Table of lattice parameter c and density of states near the Fermi level for crystals of the WC type

VASP was used with rVV10 to calculate the lattice parameter c and density of states near the Fermi level of 9 crystals of the WC type. The table gives the results.

| crystal | c (Å) | DOS within 0.2 eV of the Fermi level (states/eV per atom) |
|---|---|---|
| BN | 2.2425 | 0.225 |
| WP | 3.2314 | 0.418 |
| FeNi | 4.1469 | 0.929 |
| FePd | 4.3570 | 0.997 |
| VMn | 4.3909 | 1.743 |
| FePt | 4.3942 | 0.896 |
| VAl | 4.4122 | 0.713 |
| HfV | 4.5183 | 1.476 |
| TiV | 4.6108 | 1.825 |

Crystals with a larger lattice parameter c mostly have a higher density of states near the Fermi level as well. VAl is an exception. Its lattice parameter c is larger than that of FePd, 4.4122 Å against 4.3570 Å. Yet its density of states near the Fermi level is lower, 0.713 states/eV per atom against 0.997 states/eV per atom.